We calculated the band gap and effective electron mass of 7 crystals of space group Imm2 with revTPSS, using VASP 6.6.1. The results are shown in the table below. The atomic positions and cell shapes come from an earlier relaxation with r2SCAN.

```json
[
  {"crystal": "In3AsP2", "band gap (eV)": 0.4, "electron mass (mₑ)": 0.03},
  {"crystal": "Mg2Zn3O5", "band gap (eV)": 1.6, "electron mass (mₑ)": 0.23},
  {"crystal": "Si7Ge3", "band gap (eV)": 0.4, "electron mass (mₑ)": 0.24},
  {"crystal": "Sc3AlInN5", "band gap (eV)": 0.8, "electron mass (mₑ)": 0.32},
  {"crystal": "Hg2SiH2O5", "band gap (eV)": 1.0, "electron mass (mₑ)": 0.34},
  {"crystal": "Cd2SiH2O5", "band gap (eV)": 2.4, "electron mass (mₑ)": 0.40},
  {"crystal": "Mg2SiH2O5", "band gap (eV)": 4.7, "electron mass (mₑ)": 0.46}
]
```

The effective electron mass spans a range from 0.03 mₑ for In3AsP2 up to 0.46 mₑ for Mg2SiH2O5. These are the smallest and largest values in the table. In this table, a larger band gap mostly comes with a larger effective electron mass. We should read this as a tendency, since not every pair of crystals follows it. Mg2Zn3O5 does not follow this pattern. Its band gap of 1.6 eV is larger than the 0.8 eV of Sc3AlInN5, yet its effective electron mass, 0.23 mₑ, is smaller than that of Sc3AlInN5 (0.32 mₑ). The 3 crystals that contain hydrogen have a mean effective electron mass of 0.40 mₑ, while the rest have a mean of 0.21 mₑ.